### Properties of point defects in crystals that contain palladium: substitution energy and density of states near the Fermi level

The table below lists the substitution energy and density of states near the Fermi level of 14 point defects in crystals that contain palladium, calculated with PBE in CP2K.

\begin{tabular}{lrrrr}
\hline
crystal & crystal structure & defect & substitution energy (eV) & DOS within 0.4 eV of the Fermi level (states/eV per atom) \\
\hline
PdIrGe & P4/nmm & In-doped, cell of 24 atoms & -0.286 & 0.51 \\
Al3Pd2 & P-3m1 & Au-doped, cell of 30 atoms & 0.695 & 0.23 \\
ZnPd & P4/mmm & In-doped, cell of 32 atoms & 1.813 & 0.28 \\
SrZnPdSi2 & I-4m2 & Au-doped, cell of 25 atoms & -0.452 & 0.34 \\
YPd3I2N2 & Cc & Br-doped, cell of 32 atoms & -0.338 & 0.40 \\
CdPd5Se & P4/mmm & Al-doped, cell of 28 atoms & -1.367 & 0.37 \\
LiTlPd2 & I4/mmm & Cd-doped, cell of 32 atoms & -0.344 & 0.28 \\
CoPdO2 & R-3m & P-doped, cell of 28 atoms & 2.908 & 0.51 \\
PdPtSiGe & P2\_1/m & Ga-doped, cell of 32 atoms & -0.595 & 0.27 \\
LiCuPd2 & Heusler & In-doped, cell of 32 atoms & -0.616 & 0.38 \\
SrZrGa4Pd4 & P4mm & Ag-doped, cell of 30 atoms & 0.981 & 0.58 \\
Li4In2CdPd & R3m & Au-doped, cell of 32 atoms & -0.801 & 0.34 \\
CaPd2Ge2 & I4/mmm & Si-doped, −1.5\% biaxial strain in the (001) plane, cell of 25 atoms & -0.277 & 0.53 \\
ZnAl4Pd & I222 & Ga-doped, −1.2\% biaxial strain in the (100) plane, cell of 24 atoms & 0.146 & 0.33 \\
\hline
\end{tabular}

Values of the density of states near the Fermi level extend from 0.58 states/eV per atom in the case of Ag-doped SrZrGa4Pd4 to 0.23 states/eV per atom in the case of Au-doped Al3Pd2. For the crystals listed, the substitution energy varies without any clear dependence on the density of states near the Fermi level. Each defect is neutral, and its energy is taken relative to the pure elements with which atoms are exchanged.